The table below lists the density of states near the Fermi level and work function of 6 films with (10-10) faces, all calculated with PBEsol in SIESTA 5.4.2. Before the calculations, all structures were relaxed with a different method, LDA.

| crystal | crystal structure | film | DOS within 0.2 eV of the Fermi level (states/eV per atom) | work function (eV) |
|---|---|---|---|---|
| ScRuGe(10-10) | P-62m | 11.9 Å | 0.6 | 3.6 |
| NbSiC2(10-10) | P6_3mc | 5.5 Å | 0.5 | 3.6 |
| NiCu(10-10) | R-3m | 4.9 Å | 1.3 | 4.8 |
| MoP(10-10) | NiAs type | 5.5 Å | 0.7 | 4.8 |
| NiPt(10-10) | R-3m | 3.8 Å | 1.8 | 5.3 |
| Pd2Si(10-10) | P-62m | 22.2 Å | 0.2 | 4.7 |

Compare the density of states near the Fermi level with the work function: where one is higher, the other is usually larger too. Compare ScRuGe(10-10) with Pd2Si(10-10). Although ScRuGe(10-10) has the higher density of states near the Fermi level of the two (0.6 states/eV per atom against 0.2 states/eV per atom), its work function of 3.6 eV is smaller than the 4.7 eV of Pd2Si(10-10).